### A table of c-axis Drude plasma energy, lattice parameter a, Young's modulus and c-axis product of resistivity and mean free path for crystals of space group P-6m2 that contain nitrogen

Here are the c-axis Drude plasma energy, lattice parameter a, Young's modulus and c-axis product of resistivity and mean free path I calculated for 6 crystals of space group P-6m2 that contain nitrogen, using r2SCAN as implemented in the unnamed code.

| crystal | c-axis Drude plasma energy (eV) | a (Å) | Young's modulus (GPa) | c-axis product of resistivity and mean free path (×10⁻¹⁶ Ω m²) |
|---|---|---|---|---|
| ZrHfN2 | 7.0 | 3.1644 | 397.11 | 6.881 |
| ZrTaN2 | 5.7 | 3.0498 | 439.22 | 7.799 |
| TiTaN2 | 5.8 | 2.9470 | 451.30 | 6.726 |
| TaMoN2 | 5.5 | 2.9072 | 492.43 | 8.341 |
| Ta2NbCN2 | 1.7 | 2.9779 | 533.03 | 78.660 |
| VWN2 | 5.6 | 2.8168 | 590.19 | 7.128 |

VWN2 comes out with the highest Young's modulus in the table (590.19 GPa), and ZrHfN2 with the lowest Young's modulus (397.11 GPa). The Young's modulus and the lattice parameter a broadly run against each other here, so that a higher Young's modulus usually comes with a smaller lattice parameter a. Not every pair fits, though. Ta2NbCN2 has a Young's modulus of 533.03 GPa and TiTaN2 one of 451.30 GPa, so Ta2NbCN2 is the one with the higher Young's modulus, and still its lattice parameter a of 2.9779 Å is larger than the 2.9470 Å of TiTaN2.